For 12 crystals of four elements, we calculated the mean nearest-neighbour distance, band gap and effective electron mass using PBE as implemented in Quantum ESPRESSO 7.5, and the results are collected here. The mean atomic mass comes from the formula alone and needs no calculation.

```
crystal             mean nearest-neighbour distance (Å)  band gap (eV)  electron mass (mₑ)  mean atomic mass (u)
SrLi3InTe4 (P-43m)                                2.900          0.913                 0.3                  81.5
Y2In3BN6 (Cm)                                     1.999          0.394                 0.2                  51.4
Y2TaNbO8 (P2)                                     1.985          3.574                 3.4                  48.3
MgGa4CdO8 (F-43m)                                 2.031          2.188                 0.2                  38.8
Zn3TeSeS (Imm2)                                   2.472          0.978                 0.1                  72.5
Zn2Cd2TeSe3 (Pmm2)                                2.570          0.359                 0.1                  90.0
Sr2LaRuO6 (R-3)                                   2.131          0.429                 0.8                  51.1
Y2TaBiO7 (Imma)                                   2.123          2.189                 0.8                  61.8
NaLiSO4 (P6_3)                                    1.691          4.849                 0.6                  18.0
MgZnSi2O6 (Cm)                                    1.773          3.182                 0.4                  24.2
In2Cd3GeO8 (Cm)                                   2.062          0.344                 0.1                  54.8
CaZnPt3O8 (R3m)                                   2.066          1.436                 1.2                  63.0
```

The mean nearest-neighbour distance ranges from 1.691 Å for NaLiSO4 to 2.900 Å for SrLi3InTe4. As a general tendency, the mean nearest-neighbour distance is larger in crystals whose mean atomic mass is higher. In2Cd3GeO8 and Sr2LaRuO6 go against this trend: In2Cd3GeO8 has the higher mean atomic mass of the two (54.8 u against 51.1 u), yet its mean nearest-neighbour distance is smaller (2.062 Å against 2.131 Å).

Calculations with PBE typically underestimate band gaps compared with measurement.